This table gives the density, degree of spin polarisation near the Fermi level and volume per atom of 11 crystals that contain calcium. The values come from r2SCAN calculations run in the unnamed plane-wave code.

<table>
<tr><th>crystal</th><th>density (g/cm³)</th><th>degree of spin polarisation (%)</th><th>volume per atom (Å³)</th></tr>
<tr><td>CaNdMg4 (F-43m)</td><td>2.77</td><td>43.7</td><td>28.2</td></tr>
<tr><td>CaCoNiSn2 (I-4m2)</td><td>6.43</td><td>3.4</td><td>20.4</td></tr>
<tr><td>CaCoNiGe2 (I-4m2)</td><td>6.17</td><td>16.4</td><td>16.3</td></tr>
<tr><td>CaMnPF (P4/nmm)</td><td>3.74</td><td>20.7</td><td>16.1</td></tr>
<tr><td>KCa2OsO6 (Fm-3m)</td><td>4.56</td><td>91.0</td><td>14.8</td></tr>
<tr><td>CaNiF3 (cubic perovskite)</td><td>3.86</td><td>69.8</td><td>13.4</td></tr>
<tr><td>NaCa2OsO6 (Fm-3m)</td><td>5.18</td><td>91.2</td><td>12.5</td></tr>
<tr><td>CaLaRu2O6 (Fm-3m)</td><td>6.54</td><td>85.6</td><td>12.1</td></tr>
<tr><td>Ca2Cr2O5 (P4/mmm)</td><td>4.13</td><td>99.8</td><td>11.8</td></tr>
<tr><td>CaRuO3 (cubic perovskite)</td><td>5.33</td><td>71.5</td><td>11.8</td></tr>
<tr><td>CaCo2O6 (P-31m)</td><td>4.19</td><td>100.0</td><td>11.2</td></tr>
</table>

As a rule, a larger volume per atom comes with a lower degree of spin polarisation near the Fermi level. The trend is clear but not strict. Against the trend, the degree of spin polarisation near the Fermi level of NaCa2OsO6 is higher than that of CaRuO3, at 91.2 % against 71.5 %. This holds although the volume per atom of NaCa2OsO6 is larger, at 12.5 Å³ against 11.8 Å³. CaNdMg4 is a further exception. Its volume per atom is larger than that of CaCoNiGe2, at 28.2 Å³ against 16.3 Å³. Its degree of spin polarisation near the Fermi level is nevertheless higher, at 43.7 % against 16.4 %. Some crystals in this list exist only on paper. The calculations do not show whether they can be made.